**Point defects in crystals that contain selenium, computed maximum gap near the Fermi level and distance to the site's neighbours**

Listed here are 11 point defects in crystals that contain selenium together with their maximum gap near the Fermi level and distance to the site's neighbours, each calculated with PBE in the unnamed code.

| crystal | crystal structure | defect | max. gap near the Fermi level (eV) | mean distance to neighbours (Å) |
|---|---|---|---|---|
| Cd2TeSe | R3m | I-doped, cell of 28 atoms | 0.23 | 3.129 |
| SnPb4Te2Se3 | Cm | I-doped, cell of 30 atoms | 0.29 | 3.430 |
| PtSnSe2S2 | Imm2 | 6.25% Cl | 0.29 | 2.666 |
| Sb2Te2Se | – | Bi-doped, sheet, cell of 35 atoms | 0.31 | 3.134 |
| ZrHf2Se4S2 | – | Sc-doped, sheet, cell of 27 atoms | 0.58 | 2.688 |
| Zn3Hg2PbSe6 | Cm | 8.33% As | 0.90 | 2.481 |
| Ge2SeS | – | 12.5% Sb, sheet | 0.92 | 2.844 |
| MgZnSe2 | P3m1 | 5.56% Ga | 1.47 | 2.522 |
| WMoSe2S2 | – | As-doped, sheet, cell of 36 atoms | 1.51 | 2.578 |
| Al2TeSe | – | S-doped, sheet, cell of 48 atoms | 1.65 | 2.395 |
| MgSeO4 | Cmcm | V-doped, cell of 36 atoms | 3.07 | 1.721 |

I-doped SnPb4Te2Se3 shows the largest distance to the site's neighbours, 3.430 Å, whereas V-doped MgSeO4 shows the smallest, 1.721 Å. On the whole, the maximum gap near the Fermi level is smaller where the distance to the site's neighbours is larger, though the tendency is not strict. Ge2SeS with 12.5% Sb and PtSnSe2S2 with 6.25% Cl run against this tendency. Ge2SeS with 12.5% Sb has the larger distance to the site's neighbours of the two (2.844 Å against 2.666 Å), yet its maximum gap near the Fermi level is larger (0.92 eV against 0.29 eV). Of the crystals in the table, 4 contain tellurium. Their mean distance to the site's neighbours is 3.022 Å, while that of the other crystals is 2.500 Å.